Computed Poisson's ratio and density of states near the Fermi level for crystals that contain oxygen

The table lists the Poisson's ratio and density of states near the Fermi level of 8 crystals that contain oxygen, calculated with PBE in VASP. No calculation is needed for the mean atomic mass, which follows from the formula.

```
crystal,structure,Poisson's ratio,DOS within 0.2 eV of the Fermi level (states/eV per atom),mean atomic mass (u)
AgHgO,half-Heusler,0.44,0.258,108.2
IrWO4,Cmmm,0.34,0.277,73.3
BaNb2PbO6,Fm-3m,0.34,0.333,62.6
LiHgO,P4/mmm,0.31,0.212,74.5
BaSrNb2O6,Fm-3m,0.29,0.252,50.7
VO2,rutile,0.28,0.513,27.6
NbO,Pm-3m,0.24,0.400,54.5
NaInO,P4/mmm,0.20,0.220,51.3
```

The Poisson's ratio of AgHgO, 0.44, is the highest in the table, and that of NaInO, 0.20, is the lowest. Crystals with a higher Poisson's ratio tend to have a higher mean atomic mass as well. The tendency does not hold for BaSrNb2O6 and NbO: the Poisson's ratio of BaSrNb2O6 is higher (0.29 against 0.24), but its mean atomic mass, 50.7 u, is lower than that of NbO, 54.5 u.